### Values of minimum direct gaps in a set of crystals of space group Cmmm

We calculated the minimum direct gaps of 16 crystals of space group Cmmm with PBE, using GPAW, and list them in the following table. Lattice parameters and atomic positions were fixed at the values from an r2SCAN relaxation. The mean atomic mass is not a calculated result but follows from the chemical formula. Whether each of these crystals can actually be made is not settled by such calculations, and some are known only in theory.

```
crystal,mean atomic mass (u),minimum direct gap (eV)
ZrHfO4,56,3.646
La2YTaO7,60,3.431
Ca2OF2,27,3.394
Sr2OF2,46,3.158
La2ScTaO7,56,2.847
Sr2I2O,89,2.785
YTaO4,56,2.784
LuTaO4,70,2.754
Sr3HfTi2O9,45,2.536
Ba3ZrSn2O9,59,2.530
ZrTi2Pb3O9,64,2.021
SnSiO4,35,1.980
TaAlO4,45,1.900
Pb2OF2,94,1.610
ZrGeO4,38,1.395
WMoO6,47,0.260
```

Knowing the minimum direct gap of a crystal here says little about its mean atomic mass. For Sr2I2O and YTaO4, the minimum direct gap is almost the same, 2.785 eV and 2.784 eV, whereas the mean atomic mass is clearly different, 89 u and 56 u. Of all entries, ZrHfO4 has the largest minimum direct gap, at 3.646 eV, and WMoO6 the smallest minimum direct gap, at 0.260 eV.